## Longitudinal speed of sound, volume per atom, formation energy and bulk modulus for a set of crystals that contain oxygen

Listed below are the longitudinal speed of sound, volume per atom, formation energy and bulk modulus of 11 crystals that contain oxygen. All values were obtained from SevenNet-0+D3(BJ) calculations in SevenNet.

```
crystal         structure  longitudinal speed of sound (km/s)  volume per atom (Å³)  formation energy (eV/atom)  bulk modulus (GPa)
Si4SN4O                Cm                                8.67                12.429                      −1.391              117.68
Ti2SiSnO8            Cmm2                                8.53                10.286                      −2.615              221.82
Zr2SiSnO8            Imm2                                7.51                11.575                      −2.715              201.12
ZrAl2PbO6          P4/mmm                                6.95                10.323                      −2.615              209.53
Zr3Hf2O10            R-3m                                6.79                11.004                      −3.470              235.14
La3YZr4O14           R-3m                                6.74                14.157                      −3.545              161.59
ZrHfGe2O8            C222                                6.34                12.649                      −2.506              172.09
Sc3BiO6                R3                                6.23                12.626                      −3.058              144.60
NaTaO2           P6_3/mmc                                5.56                10.809                      −2.317              173.54
NaLi3Ta2Nb2O12         Cm                                4.48                14.822                      −2.464               67.16
InAsO4             P3_121                                2.67                15.005                      −1.389               22.34
```

In general, the bulk modulus is lower where the volume per atom is larger. One deviation concerns Zr3Hf2O10 and ZrAl2PbO6: with 11.004 Å³ against 10.323 Å³, Zr3Hf2O10 has the larger volume per atom, yet its bulk modulus, 235.14 GPa, is higher than the 209.53 GPa of ZrAl2PbO6. Zr3Hf2O10 has the highest bulk modulus of all entries, 235.14 GPa, while InAsO4 has the lowest bulk modulus, 22.34 GPa.